Table: defect formation energy and outward shift of the neighbours, point defects in crystals that contain arsenic

For each of 8 point defects in crystals that contain arsenic, the defect formation energy and outward shift of the neighbours were calculated with PBEsol, using VASP, and are entered in the table.

<table>
<tr><th>crystal</th><th>crystal structure</th><th>defect</th><th>defect formation energy (eV)</th><th>mean outward shift of neighbours (Å)</th></tr>
<tr><td>In4As3P</td><td>Amm2</td><td>In vacancy (next to 4 As), cell of 31 atoms</td><td>3.13</td><td>-0.4</td></tr>
<tr><td>CaFe2As2</td><td>I4/mmm</td><td>Ca vacancy, cell of 24 atoms</td><td>3.07</td><td>0.0</td></tr>
<tr><td>Ga2AsP</td><td>F-43m</td><td>P-on-Ga antisite (next to 2 As and 2 P), cell of 32 atoms</td><td>2.42</td><td>0.0</td></tr>
<tr><td>Al2In2BAs5</td><td>Cm</td><td>As-on-Al antisite (site 2 of 2), cell of 30 atoms</td><td>2.10</td><td>0.1</td></tr>
<tr><td>SrPd2AsP</td><td>I4mm</td><td>P vacancy, cell of 24 atoms</td><td>1.89</td><td>0.3</td></tr>
<tr><td>In4AsN3</td><td>P-43m</td><td>In vacancy, cell of 31 atoms</td><td>1.50</td><td>-0.8</td></tr>
<tr><td>AlGaIn2As4</td><td>R3m</td><td>Ga-on-Al antisite, cell of 32 atoms</td><td>0.27</td><td>0.0</td></tr>
<tr><td>AlGa2As2P</td><td>Imm2</td><td>P-on-As antisite, cell of 30 atoms</td><td>-0.18</td><td>-0.1</td></tr>
</table>

Of all entries, the P vacancy in SrPd2AsP shows the largest outward shift of the neighbours (0.3 Å) and the In vacancy in In4AsN3 the smallest (-0.8 Å). Sorting by defect formation energy does not put the outward shift of the neighbours in any recognisable order. Taking only the 4 crystals that contain indium gives a mean outward shift of the neighbours of -0.3 Å. All other entries give 0.0 Å. Neutral defects only, with energies taken relative to the pure elements as the source and sink of atoms.